## Effective electron mass, density and volume per atom calculated for crystals of space group Cm that contain phosphorus

The table below lists the effective electron mass, density and volume per atom of 6 crystals of space group Cm that contain phosphorus. All values were calculated with PBE+D3(BJ) in SIESTA 5.4.2.

```
crystal      electron mass (mₑ)  density (g/cm³)  volume per atom (Å³)
Al5Ga3SbP7                0.370              3.3                 21.48
AlGa7SbP7                 0.160              4.1                 21.52
Al2Ga2As3P                0.091              4.1                 22.55
Ga7SbAs2P4                0.066              4.7                 22.40
Ga4In4As3P5               0.049              4.8                 24.17
Ga5InAs5P                 0.029              5.1                 23.69
```

Of the crystals in the table, Ga5InAs5P has the highest density, at 5.1 g/cm³, and Al5Ga3SbP7 has the lowest, at 3.3 g/cm³. In most cases, a larger effective electron mass goes together with a lower density. Splitting the table by whether the crystals contain aluminium gives 3 crystals with a mean density of 3.8 g/cm³, and a mean of 4.9 g/cm³ for the rest.